The following table gives calculated mean nearest-neighbour distance and density for 9 crystals of space group R3m. The calculations used r2SCAN and were carried out with the unnamed code. The mean atomic mass is determined by the formula and is therefore independent of the method used.

| crystal | mean atomic mass (u) | mean nearest-neighbour distance (Å) | density (g/cm³) |
|---|---|---|---|
| In2SbAs | 107 | 2.709 | 5.6 |
| AlCdSbTe | 97 | 2.700 | 5.0 |
| Ta3Co7Mo3 | 96 | 2.465 | 12.4 |
| In4CdAs4S | 90 | 2.601 | 5.4 |
| Al3InSb3As | 79 | 2.595 | 4.5 |
| TiZnSeC | 51 | 2.063 | 4.8 |
| Sc2Al2SnC2 | 41 | 2.209 | 3.9 |
| Al4Ga3P7 | 38 | 2.367 | 3.1 |
| TiSiO4 | 23 | 1.665 | 1.9 |

Ta3Co7Mo3 shows the highest density in the set, 12.4 g/cm³, while TiSiO4 shows the lowest, 1.9 g/cm³. A higher density goes, for most of the crystals, with a higher mean atomic mass. The tendency does not hold for Ta3Co7Mo3 and In2SbAs. Although the density of Ta3Co7Mo3 is higher (12.4 g/cm³ compared with 5.6 g/cm³), its mean atomic mass, 96 u, is lower than that of In2SbAs, 107 u. That In2SbAs is less dense than Ta3Co7Mo3 while having heavier atoms is explained by the space they occupy. Each atom of In2SbAs takes up 31.81 Å³, against 12.86 Å³ in Ta3Co7Mo3.